**Densities of states near the Fermi level of crystals of four elements**

The table lists densities of states near the Fermi level for 6 crystals of four elements, calculated with AM05 in SIESTA. The structures used here are PBE relaxations. Unlike the other columns, mean atomic mass needs no calculation beyond the formula.

```
crystal             mean atomic mass (u)  DOS within 0.2 eV of the Fermi level (states/eV per atom)
Sr2TiNbO6 (P4/mmm)                    41                                                        0.2
Nb4CS2N (P-3m1)                       58                                                        0.5
ZrHfNbN3 (P3m1)                       67                                                        0.4
Y2AlGe2Sn (C2/m)                      78                                                        0.4
TaWMoP3 (R3)                          92                                                        0.5
CdPbSeS (Pmm2)                       108                                                        0.0
```

No clear trend links the mean atomic mass to the density of states near the Fermi level in these crystals.